Below are 13 crystals of 5 elements. Their transverse speed of sound, formation energy, mean nearest-neighbour distance and shear modulus come from calculations with PET-OMat-S+D3(BJ), run in UPET 0.3.1.

\begin{tabular}{lrrrrr}
\hline
crystal & structure & transverse speed of sound (km/s) & formation energy (eV/atom) & mean nearest-neighbour distance (Å) & shear modulus (GPa) \\
\hline
ScAl4Ga2InP8 & Pm & 3.2 & -0.50 & 2.376 & 33.40 \\
AlGa3InAsP4 & Cm & 3.2 & -0.36 & 2.385 & 42.73 \\
Al3InSbAsP2 & Pm & 3.0 & -0.28 & 2.430 & 34.27 \\
Al2In2SbAsP2 & Pm & 2.6 & -0.21 & 2.476 & 30.29 \\
Mg2CdHgSeS3 & Amm2 & 1.8 & -0.91 & 2.485 & 15.38 \\
Al3In3SbAs3P2 & P31m & 2.6 & -0.25 & 2.490 & 30.59 \\
Zn3CdTe2SeS & P3m1 & 1.8 & -0.47 & 2.514 & 16.71 \\
Ga2In2Sb2AsP & Pm & 2.2 & -0.10 & 2.515 & 25.16 \\
AlGaInSbAs2 & Pm & 2.4 & -0.17 & 2.529 & 29.33 \\
AlIn3SbAsP2 & Pm & 2.3 & -0.15 & 2.531 & 25.80 \\
Al2GaInSb2As2 & Pm & 2.4 & -0.12 & 2.554 & 27.05 \\
Mg5Cd6HgTe6S6 & P31m & 1.6 & -0.67 & 2.612 & 12.46 \\
MgZn2Al3Sb3Te3 & Cm & 2.2 & -0.27 & 2.651 & 23.29 \\
\hline
\end{tabular}

- On the whole, a higher transverse speed of sound goes with a higher shear modulus in this table. A few crystals may not follow this.
- ScAl4Ga2InP8 and Al3InSbAsP2 go against this tendency. ScAl4Ga2InP8 has the higher transverse speed of sound of the two (3.2 km/s and 3.0 km/s), but its shear modulus of 33.40 GPa is lower than that of Al3InSbAsP2, which is 34.27 GPa.
- It helps to look at a subset. Among the crystals, 3 contain sulfur. Their mean transverse speed of sound is 1.7 km/s, against 2.6 km/s for the remaining ones.

We should keep one limit in mind. These calculations cannot tell us whether every crystal here can actually be made, and some exist only on paper.